Calculations with PET-OMAD-S in UPET 0.3.1 gave the bulk modulus, transverse speed of sound and shear modulus of 12 crystals that contain zinc, which are collected in the table below.

| crystal | bulk modulus (GPa) | transverse speed of sound (km/s) | shear modulus (GPa) |
|---|---|---|---|
| Mg2Zn2Te3S (Pm) | 44 | 1.971 | 17.16 |
| Zn4HgTe5 (R3m) | 46 | 1.756 | 19.24 |
| ZnHgSe2 (Pmn2_1) | 55 | 1.677 | 19.56 |
| MgZn5Te3S3 (P31m) | 54 | 2.154 | 22.09 |
| ZnCu2PbS4 (I-42m) | 69 | 2.118 | 24.43 |
| NaZnF3 (cubic perovskite) | 82 | 2.871 | 31.25 |
| Zn3GaN4 (P-43m) | 149 | 2.558 | 37.92 |
| Ti2Zn5Rh (I4/mmm) | 127 | 2.251 | 38.95 |
| MgZnSe2 (P4/mmm) | 70 | 2.714 | 39.26 |
| Sc2ZnGa (P4/mmm) | 80 | 2.952 | 45.20 |
| Ti2Zn3Rh3 (Fmmm) | 174 | 2.466 | 54.90 |
| ZnBe5 (P6/mmm) | 105 | 5.147 | 87.97 |

A higher shear modulus was usually found in the crystals whose transverse speed of sound was higher. Compared with Ti2Zn3Rh3, NaZnF3 had a higher transverse speed of sound, 2.871 km/s against 2.466 km/s, and yet a lower shear modulus, 31.25 GPa against 54.90 GPa, contrary to the tendency. Averaged over the 3 crystals that contain tellurium, the transverse speed of sound was 1.960 km/s, and over the remaining ones 2.750 km/s.